# The formation energy and mean nearest-neighbour distance of crystals that contain titanium

The table below lists the formation energy and mean nearest-neighbour distance of 17 crystals that contain titanium, all calculated with PET-MAD-S 1.6 in UPET 0.3.1.

```
crystal	structure	formation energy (eV/atom)	mean nearest-neighbour distance (Å)
CsTiTlF6	P3m1	-3.30	2.14
Ti2W3CN4	P3m1	-0.92	2.14
Ti3Ta2CN4	Cm	-1.34	2.15
HfTiC	Cmmm	-0.77	2.17
Hf3TiN4	Cmmm	-1.92	2.22
Hf2Ti3C5	R-3m	-1.05	2.22
Ti2SiC	R-3m	-0.83	2.26
Ti4Al2CN	P-3m1	-1.07	2.28
HfTi5Si4	P4/m	-0.81	2.53
Ti2SiGe	C222	-0.23	2.53
TiAgS2	P-3m1	-1.05	2.54
TiTaSi2	Immm	-0.38	2.57
Ti3Cu4W	I4mm	-0.04	2.58
TiNbSi2	Pmmm	-0.43	2.59
HfTi2TaSi4Ge4	C222	-0.41	2.59
Ti2Ta	P3m1	0.07	2.72
Cs2TiAg2Te4	P4_2/mcm	-0.90	2.96
```

In most cases, a crystal with a higher formation energy also has a larger mean nearest-neighbour distance. Compared with Cs2TiAg2Te4, Ti2SiGe has the higher formation energy (-0.23 eV/atom against -0.90 eV/atom). Even so, its mean nearest-neighbour distance is smaller: 2.53 Å against 2.96 Å.